## Calculated volume per atom and elastic constant C33 for crystals of space group P3m1

Let's start with the table. It has 10 crystals of space group P3m1, and the volume per atom and elastic constant C33 for each come from calculations with MACE-MPA-0 in MACE 0.3.16.

```json
[
  {"crystal": "Al2B4PN5", "volume per atom (Å³)": 8.94, "C33 (GPa)": 417},
  {"crystal": "Ti5NbC3N3", "volume per atom (Å³)": 10.03, "C33 (GPa)": 472},
  {"crystal": "Ti2SnCN2", "volume per atom (Å³)": 11.01, "C33 (GPa)": 296},
  {"crystal": "MgZn5O6", "volume per atom (Å³)": 12.37, "C33 (GPa)": 193},
  {"crystal": "CoNiPtSi6", "volume per atom (Å³)": 14.24, "C33 (GPa)": 237},
  {"crystal": "Al2GaPt2", "volume per atom (Å³)": 16.31, "C33 (GPa)": 260},
  {"crystal": "CdSiSeC", "volume per atom (Å³)": 19.88, "C33 (GPa)": 134},
  {"crystal": "GaInP2", "volume per atom (Å³)": 23.85, "C33 (GPa)": 129},
  {"crystal": "Si5Ge5Sn2", "volume per atom (Å³)": 23.86, "C33 (GPa)": 133},
  {"crystal": "Ga6Sb5As", "volume per atom (Å³)": 28.84, "C33 (GPa)": 98}
]
```

For elastic constant C33, the two ends are Ti5NbC3N3 at 472 GPa and Ga6Sb5As at 98 GPa. If you sort by volume per atom, the elastic constant C33 mostly goes down, so a larger volume per atom tends to come with a lower elastic constant C33.

Against the trend, Al2GaPt2 has a larger volume per atom than MgZn5O6, 16.31 Å³ against 12.37 Å³, and an elastic constant C33 that is higher, 260 GPa against 193 GPa. The 3 crystals that contain nitrogen have a mean elastic constant C33 of 395 GPa, and the rest have one of 169 GPa.